**Calculated bulk modulus and Debye temperature of crystals of space group I-4m2**

For 8 crystals of space group I-4m2, the table gives the bulk modulus and Debye temperature as calculated with MACE-MPA-0 in MACE 0.3.16.

```
crystal     bulk modulus (GPa)  elastic Debye temperature (K)
YNbSi2O8                   183                            607
HfGeO4                     168                            432
LaNbSiGeO8                 146                            390
MnCoSb                     116                            358
Al3Ga4As6P                  74                            336
SrTaNiAs2                   71                            216
In3As2P                     58                            233
CdHg4S5                     49                            168
```

In most cases, a crystal whose bulk modulus is higher also has a higher Debye temperature. SrTaNiAs2 and In3As2P run against this tendency. SrTaNiAs2 has the higher bulk modulus, 71 GPa against 58 GPa, but its Debye temperature, 216 K, is lower than the 233 K of In3As2P. Mean bulk modulus: 166 GPa for the 3 crystals that contain oxygen, 74 GPa for the rest.